## Computed values of density and volume per atom for crystals that contain silver

The following table gives 7 crystals that contain silver together with their density and volume per atom, as obtained from SevenNet-0 calculations run in SevenNet. The column with the mean atomic mass follows from the formula alone, not from the calculations.

```
crystal     structure  density (g/cm³)  mean atomic mass (u)  volume per atom (Å³)
ScAgGe2O6         R-3             4.61                    39                  14.2
In5AgS8         F-43m             4.69                    67                  23.7
AlAgGe2O6         R-3             4.78                    38                  13.1
CsAgO          I4/mmm             4.98                    86                  28.6
Ti2Cu3Ag         P3m1             7.35                    66                  14.8
Ag2Te          I4/mmm             7.37                   114                  25.8
NiAg3      Cu3Au type             9.80                    96                  16.2
```

The volume per atom follows the mean atomic mass fairly well here. In most pairs of crystals, the one with the higher mean atomic mass also has the larger volume per atom. Look at Ag2Te and CsAgO to see that the rule is not strict: Ag2Te has a higher mean atomic mass (114 u against 86 u), but a smaller volume per atom (25.8 Å³ against 28.6 Å³). In5AgS8 and Ti2Cu3Ag have nearly the same mean atomic mass, 67 u and 66 u, but clearly different values of volume per atom: 23.7 Å³ and 14.8 Å³. The volume per atom ranges from 13.1 Å³ for AlAgGe2O6 up to 28.6 Å³ for CsAgO.